We ran r2SCAN+D3(BJ) calculations in the unnamed plane-wave code for 8 nitrogen vacancies in crystals that contain nitrogen, and the table gives their density of states near the Fermi level and defect formation energy.

```
crystal,crystal structure,defect,DOS within 0.4 eV of the Fermi level (states/eV per atom),defect formation energy (eV)
Sc5N4,R-3m,"N vacancy (site 1 of 2), cell of 35 atoms",0.367,5.073
TaNb3VN5,P3m1,"N vacancy (site 4 of 5), cell of 39 atoms",0.188,5.013
Nb3CN2,P-6m2,"N vacancy, cell of 23 atoms",0.329,4.251
ZrTi2N3,I4/mmm,"N vacancy (next to 2 Ti and 4 Zr), cell of 29 atoms",0.402,3.488
Ti3CN2,P-3m1,"N vacancy, cell of 23 atoms",0.353,3.261
Ta2CN,P3m1,"N vacancy, cell of 35 atoms",0.383,1.975
WN,wurtzite,"N vacancy, cell of 35 atoms",0.624,1.714
NbMoN2,P-6m2,"N vacancy, cell of 47 atoms",0.412,0.544
```

There is a tendency for the defect formation energy to be lower in crystals whose density of states near the Fermi level is higher. An exception appears with the N vacancy in Sc5N4 (density of states near the Fermi level 0.367 states/eV per atom, defect formation energy 5.073 eV) and the N vacancy in Nb3CN2 (density of states near the Fermi level 0.329 states/eV per atom, defect formation energy 4.251 eV): the crystal with the higher density of states near the Fermi level, the N vacancy in Sc5N4, has the higher defect formation energy. The defects are neutral, and their energies refer to atoms exchanged with the pure elements.